**Computed minimum direct gaps for crystals that contain oxygen**

For 12 crystals that contain oxygen, the minimum direct gaps were calculated with revPBE. The calculations were performed with Quantum ESPRESSO, and the results are collected in the table. The structures used here were obtained from a previous relaxation with PBE. Unlike the other columns, the mean atomic mass is not obtained from the calculations but from the formula of each crystal.

```
crystal     structure  minimum direct gap (eV)  mean atomic mass (u)
ScAlO3            R3c                     4.81                  24.0
MgAl2O4           R3m                     4.53                  20.3
La2LuScO6          Pm                     3.86                  59.4
NaVO3            C2/c                     3.23                  24.4
ZrTiPb2O6        P4mm                     2.49                  64.9
SnSiO4         I4_1md                     2.22                  35.1
NbAlO4          P-4m2                     2.22                  30.6
HfTi2Pb3O9     P4/mmm                     1.73                  69.3
Ag2PbO2          C2/c                     1.72                  91.0
Sr2ScNbO6      P4/mmm                     1.02                  40.9
Sr2TiPbO6      P4/mmm                     0.81                  52.6
Bi4PClO4         C2/m                     0.52                  96.6
```

The minimum direct gap is largest for ScAlO3 (4.81 eV) and smallest for Bi4PClO4 (0.52 eV). The mean atomic masses and minimum direct gaps in the table are broadly anticorrelated: crystals with a higher mean atomic mass mostly show a smaller minimum direct gap.

An exception to this trend is La2LuScO6: its mean atomic mass is higher than that of NbAlO4 (59.4 u vs 30.6 u), yet its minimum direct gap is larger (3.86 eV vs 2.22 eV). A mean minimum direct gap of 3.85 eV is obtained for the 3 crystals that contain aluminium, compared with 1.96 eV for the rest.